For 9 crystals of two elements, the table gives the degree of spin polarisation near the Fermi level and mean nearest-neighbour distance as calculated with MS2 using VASP 6.6.1.

| crystal | structure | degree of spin polarisation (%) | mean nearest-neighbour distance (Å) |
|---|---|---|---|
| CoSi | CsCl type | 31.6 | 2.3943 |
| FeNi | R-3m | 65.2 | 2.4839 |
| Ni3Pt | Cu3Au type | 69.3 | 2.5459 |
| MnZn | CsCl type | 36.2 | 2.5513 |
| FePd | R-3m | 66.3 | 2.6483 |
| CrIr3 | Cu3Au type | 39.3 | 2.6710 |
| FePb | P2_13 | 12.6 | 2.7019 |
| TiAg | CsCl type | 0.6 | 2.8195 |
| ErAs | rock salt | 95.9 | 2.8626 |

Across these crystals, the mean nearest-neighbour distance gives no clear guide to the degree of spin polarisation near the Fermi level. Of the crystals listed, ErAs has the highest degree of spin polarisation near the Fermi level, at 95.9 %, and TiAg the lowest, at 0.6 %.